# Mean nearest-neighbour distance and bulk modulus calculated for crystals of three elements

We calculated the mean nearest-neighbour distance and bulk modulus of 6 crystals of three elements with r2SCAN in VASP 6.6.1. The table gives the values.

```
crystal   structure  mean nearest-neighbour distance (Å)  bulk modulus (GPa)
Cs2HfI6       Fm-3m                                 3.14                10.2
AlInSe2      P4/mmm                                 2.83                62.8
Al3GaRu2         C2                                 2.56               185.1
Mg4AsCl5      P-62m                                 2.52                36.9
BaPbO3         Imma                                 2.28               117.1
SiCO4         F-43m                                 1.40               192.4
```

Across the table, the mean nearest-neighbour distance was generally smaller for crystals whose bulk modulus was higher. The tendency did not hold for AlInSe2 and Mg4AsCl5. Although the bulk modulus of AlInSe2 was higher (62.8 GPa, compared with 36.9 GPa), its mean nearest-neighbour distance came out larger (2.83 Å, compared with 2.52 Å). Cs2HfI6 gave the largest mean nearest-neighbour distance of all the crystals listed (3.14 Å), and SiCO4 gave the smallest mean nearest-neighbour distance (1.40 Å).